Calculations with VASP 6.6.1 at the PBE level furnish the density of states near the Fermi level and defect formation energy of the 13 point defects in crystals that contain arsenic collected in the following table.

| crystal | crystal structure | defect | DOS within 0.4 eV of the Fermi level (states/eV per atom) | defect formation energy (eV) |
|---|---|---|---|---|
| ScBAs2 | Cm | As vacancy (site 3 of 6), cell of 35 atoms | 0.34 | 3.392 |
| Ag3AsS4 | P-43m | Ag interstitial, cell of 33 atoms | 0.17 | 0.528 |
| AlGaAsN | P3m1 | Al vacancy, cell of 35 atoms | 0.13 | 0.422 |
| NiAs | NiAs type | Ni vacancy, cell of 31 atoms | 0.59 | 0.720 |
| Al5GaAs2N4 | P3m1 | N vacancy (site 3 of 4), cell of 35 atoms | 0.16 | 1.694 |
| Al2Ga2AsN3 | Cm | Al vacancy (next to 4 N), cell of 31 atoms | 0.20 | 4.322 |
| Ga2SbAs | R3m | Sb-on-Ga antisite (next to 3 As and 1 Sb), cell of 28 atoms | 0.10 | 1.549 |
| SrPd2As2 | P4/nmm | Pd-on-As antisite (5-fold site), cell of 30 atoms | 0.49 | 1.427 |
| InPt5As | P4/mmm | In-on-As antisite, cell of 28 atoms | 0.31 | 0.796 |
| Ni2SbAs | P-6m2 | As-on-Ni antisite, cell of 32 atoms | 0.56 | 1.943 |
| NiPdAs | P-62m | Pd vacancy, cell of 26 atoms | 0.57 | 0.300 |
| TiCu4As2P2 | P4/mmm | Cu vacancy, cell of 35 atoms | 0.50 | 0.050 |
| Ag3As | P6_3/mmc | As interstitial, cell of 25 atoms | 0.32 | 1.276 |

At 0.59 states/eV per atom, the density of states near the Fermi level of the Ni vacancy in NiAs is the highest in the table, whereas that of the Sb-on-Ga antisite in Ga2SbAs, at 0.10 states/eV per atom, is the lowest. Knowing the density of states near the Fermi level of a crystal in this set would tell one little about its defect formation energy. For the other crystals the mean density of states near the Fermi level is 0.27 states/eV per atom, while for the 3 that contain nickel it is 0.57 states/eV per atom.

The defects are neutral, and their energies refer to atoms exchanged with the pure elements.